I ran r2SCAN calculations in the unnamed plane-wave code on 14 point defects in crystals that contain iron to get their density of states near the Fermi level and maximum atomic spin moment. The table gives the results. Before these calculations I relaxed the structures with PBEsol.

| crystal | crystal structure | defect | DOS within 0.4 eV of the Fermi level (states/eV per atom) | max. spin moment of an atom (μB) |
|---|---|---|---|---|
| Fe6PdPt | P4/mmm | Pt-on-Pd antisite, cell of 32 atoms | 0.8 | 3.0 |
| FeCoNiPt | Pmmm | Ag-doped, cell of 32 atoms | 0.5 | 3.2 |
| FeNi | P4/mmm | Al-doped, cell of 32 atoms | 0.6 | 2.9 |
| Fe3O4 | Fd-3m | Al-doped, cell of 28 atoms | 0.4 | 3.7 |
| FeCoB | Ima2 | Co-on-Fe antisite, +1.5% biaxial strain in the (001) plane, cell of 24 atoms | 0.5 | 2.5 |
| FeNiB2 | I-4m2 | 10% Cu | 0.4 | 1.6 |
| Fe | bcc | Ni-doped, cell of 32 atoms | 0.6 | 2.7 |
| KLaTaFeO6 | P4mm | O vacancy (site 4 of 4), cell of 29 atoms | 0.2 | 3.7 |
| MnFe6Co | Amm2 | Co-on-Fe antisite (site 4 of 4), cell of 32 atoms | 0.7 | 2.7 |
| MnFe2Co2 | Imm2 | Ir-doped, cell of 35 atoms | 1.0 | 3.0 |
| Fe2Co3Ni2Pt | Pmmm | 12.5% Mn | 0.7 | 3.5 |
| Fe2CoNi2 | I4/mmm | Al-doped, cell of 25 atoms | 0.8 | 2.8 |
| GaFe6Bi | P-6m2 | Fe vacancy (site 2 of 2), cell of 23 atoms | 0.5 | 2.8 |
| FeSb3 | Im-3 | Bi-doped, cell of 32 atoms | 0.5 | 1.2 |

Knowing the maximum atomic spin moment of a crystal in this table tells me little about its density of states near the Fermi level.